The table below lists the density and formation energy of 7 crystals of space group Imm2, all calculated with PET-MAD-S 1.6 in UPET.

| crystal | density (g/cm³) | formation energy (eV/atom) |
|---|---|---|
| Ta3NbWC5 | 13.3 | -0.5394 |
| HfTaNb2MoC5 | 10.4 | -0.6434 |
| Ge2SnC3 | 6.3 | 0.5105 |
| Ga2InAsN2 | 6.2 | -0.2184 |
| Al2InN3 | 4.9 | -1.0996 |
| Sn2TeS3 | 4.9 | -0.3939 |
| Al2BAsP2 | 3.1 | -0.3605 |

A plot of the density against the formation energy would show the points scattered without a clear trend. As for the formation energy, the two ends of the range are marked by Ge2SnC3 with 0.5105 eV/atom and by Al2InN3 with -1.0996 eV/atom.